### Single layers: calculated mean nearest-neighbour distance and maximum atomic spin moment

The mean nearest-neighbour distance and maximum atomic spin moment given here for 7 single layers are results of PBE calculations run in SIESTA.

```
crystal  mean nearest-neighbour distance (Å)  max. spin moment of an atom (μB)
MnFeF4                                 2.121                              4.65
MnFeCl4                                2.510                              4.53
MnFeBr4                                2.665                              4.53
FePS3                                  2.159                              3.40
NiBr2                                  2.552                              1.40
NiIBr                                  2.641                              1.34
NiI2                                   2.757                              1.28
```

The largest maximum atomic spin moment in the table belongs to MnFeF4, at 4.65 μB, and the smallest to NiI2, at 1.28 μB. Most crystals with a larger maximum atomic spin moment show a smaller mean nearest-neighbour distance. The tendency does not hold for MnFeBr4 and NiBr2. Although MnFeBr4 has a larger maximum atomic spin moment, 4.53 μB against 1.40 μB, its mean nearest-neighbour distance of 2.665 Å is larger than the 2.552 Å of NiBr2. Crystals that contain nickel, 3 in number, have a mean maximum atomic spin moment of 1.34 μB, while the rest average 4.28 μB.